### Calculated density of states near the Fermi level and Fermi velocity across crystals that contain sulfur

Using FLEUR MaX-R8.1 with LDA (VWN), we calculated the density of states near the Fermi level and Fermi velocity of 10 crystals that contain sulfur, and the results are collected in the table. Before the calculations, each structure was relaxed with PBE+D3(BJ). Only the formula is needed for the mean atomic mass, so it is not a result of the calculations.

```
crystal,structure,DOS within 0.2 eV of the Fermi level (states/eV per atom),mean Fermi velocity (×10⁵ m/s),mean atomic mass (u)
HgS,rock salt,0.5,5.907,116
ReTeS,R3m,0.7,3.246,115
TaS2,CdI2 type,0.5,5.544,82
InS,NiAs type,0.3,7.318,73
WS3,ReO3 type,0.6,5.414,70
TiSeS,P3m1,0.3,3.704,53
NbS2,CdI2 type,0.5,4.868,52
GaCuS2,P4/mmm,0.4,7.133,49
CoS,P4/nmm,1.1,2.455,45
NiS,P4/nmm,1.0,3.394,45
```

Sorting by Fermi velocity shows a tendency: the higher the Fermi velocity, the lower the density of states near the Fermi level, with some departures. HgS and TiSeS run against this tendency: HgS has the higher Fermi velocity of the two (5.907 ×10⁵ m/s against 3.704 ×10⁵ m/s), yet its density of states near the Fermi level is higher (0.5 states/eV per atom against 0.3 states/eV per atom). Among all entries, InS shows the highest Fermi velocity (7.318 ×10⁵ m/s) and CoS the lowest (2.455 ×10⁵ m/s).